### Table of surface energy and mean nearest-neighbour distance for films that contain titanium

For 6 films that contain titanium, the surface energy and mean nearest-neighbour distance were calculated with MACE-MPA-0 using MACE. The results are collected in the following table.

| crystal | crystal structure | film | surface energy (J/m²) | mean nearest-neighbour distance (Å) |
|---|---|---|---|---|
| TiGeO4(100) | P-42_1m | 9.1 Å | 0.8 | 1.87 |
| TiTa2Nb2N5(100) | C2/m | 10.4 Å | 1.3 | 2.10 |
| HfTiN2(110) | P4/mmm | 6.5 Å | 1.3 | 2.16 |
| TiNbMo2(010) | Imm2 | 6.7 Å | 2.4 | 2.69 |
| Ti2Zn(110) | I4/mmm | 4.3 Å | 1.5 | 2.69 |
| TiZn(110) | CsCl type | 8.8 Å | 1.6 | 2.76 |

The highest surface energy in the table belongs to TiNbMo2(010) (2.4 J/m²), whereas the lowest surface energy is found for TiGeO4(100) (0.8 J/m²). The surface energy and the mean nearest-neighbour distance show a broad tendency to go together. Crystals with a higher surface energy mostly also have a larger mean nearest-neighbour distance. Against this tendency, TiNbMo2(010) has a higher surface energy than TiZn(110) (2.4 J/m² and 1.6 J/m²) but a smaller mean nearest-neighbour distance (2.69 Å and 2.76 Å).